For 9 films that contain oxygen, the maximum atomic spin moment and ionisation energy were calculated with r2SCAN in the unnamed plane-wave code, and the results are collected in the table. The geometries come from an earlier relaxation with PBE.

| crystal | crystal structure | film | max. spin moment of an atom (μB) | ionisation energy (eV) |
|---|---|---|---|---|
| VO2(100) | C2/m | 5.7 Å | 0.78 | 5.6 |
| Na5La3Dy2O10(110) | – | 8 Å, Dy at the surface | 4.84 | 3.1 |
| TiVO4(100) | Pmn2_1 | 4.4 Å | 0.73 | 5.7 |
| Mg3Zn4Co2O9(010) | – | 15 Å, Co at the surface | 2.38 | 5.3 |
| MgZn3CdCuO6(10-10) | – | 10 Å, Cu at the surface | 0.60 | 6.2 |
| Li2VO3(010) | Cc | 8.5 Å | 1.41 | 4.9 |
| NaFeO2(11-20) | R-3m | 9.2 Å | 3.89 | 3.6 |
| MgCoO2(100) | Pmn2_1 | 6.6 Å | 2.41 | 4.1 |
| HfVO4(110) | – | 7 Å, O at the surface | 1.30 | 5.2 |

Of the crystals in the table, Na5La3Dy2O10(110) has the largest maximum atomic spin moment at 4.84 μB, and MgZn3CdCuO6(10-10) has the smallest, at 0.60 μB. On the whole, the crystals whose ionisation energy is higher are those whose maximum atomic spin moment is smaller. One counterexample is Mg3Zn4Co2O9(010), whose ionisation energy of 5.3 eV is higher than that of Li2VO3(010) (4.9 eV), although its maximum atomic spin moment, 2.38 μB, is larger than the 1.41 μB of Li2VO3(010). The 4 crystals that contain vanadium have a mean maximum atomic spin moment of 1.05 μB, compared with 2.82 μB for the others.